# Table of work function, mean nearest-neighbour distance and density of states near the Fermi level: films that contain scandium

This memo covers 18 films that contain scandium. Their work function, mean nearest-neighbour distance and density of states near the Fermi level were calculated with the unnamed code using PBEsol, and the results are tabulated below.

\begin{tabular}{lrrrrr}
\hline
crystal & crystal structure & film & work function (eV) & mean nearest-neighbour distance (Å) & DOS within 0.2 eV of the Fermi level (states/eV per atom) \\
\hline
La3Sc(100) & Imm2 & 7.2 Å & 2.853 & 3.339 & 1.72 \\
MgSc(110) & CsCl type & 15.1 Å & 3.810 & 3.060 & 1.39 \\
Sc9In7Tl2Te18(10-10) & – & 11 Å, Tl at the surface & 3.664 & 2.873 & 0.36 \\
ScTe(11-20) & NiAs type & 14.1 Å & 3.413 & 2.856 & 0.84 \\
ScAl3(111) & Cu3Au type & 7.1 Å & 4.277 & 2.832 & 0.57 \\
GdScPt6(111) & – & 9 Å, Sc at the surface & 4.903 & 2.788 & 0.97 \\
Sc5GeTe4(100) & I4/m & 4.6 Å & 3.584 & 2.753 & 0.81 \\
Sc5NiAg4(110) & P4/mmm & 9.3 Å & 3.531 & 2.735 & 0.98 \\
Sc3AlCu2(101) & P4/mmm & 12.3 Å & 3.631 & 2.710 & 0.89 \\
ScHfCu2(110) & P4/mmm & 6.8 Å & 3.793 & 2.678 & 1.17 \\
Sc3AuRu2(101) & P4/mmm & 12.3 Å & 3.443 & 2.660 & 0.54 \\
Sc5As4Se(110) & I4/m & 6.0 Å & 3.913 & 2.597 & 0.38 \\
Sc6As2S(110) & C2/m & 14.1 Å & 3.406 & 2.595 & 1.22 \\
La2Sc4Pt9Si6(010) & – & 13 Å, La at the surface & 2.390 & 2.529 & 0.39 \\
Y2Sc4Pt9Si6(010) & – & 13 Å, Y at the surface & 3.163 & 2.524 & 0.41 \\
Sc3S2(11-20) & R-3m & 7.1 Å & 3.178 & 2.464 & 0.93 \\
ScMnNi2P2(010) & Pmc2\_1 & 20.6 Å & 3.159 & 2.320 & 0.65 \\
ScCu2N2Cl(11-20) & P-6m2 & 9.5 Å & 4.695 & 2.013 & 0.73 \\
\hline
\end{tabular}

GdScPt6(111) shows the largest work function in the table, at 4.903 eV, whilst La2Sc4Pt9Si6(010) shows the smallest, at 2.390 eV. Comparing mean nearest-neighbour distance with work function across the table shows no obvious pattern.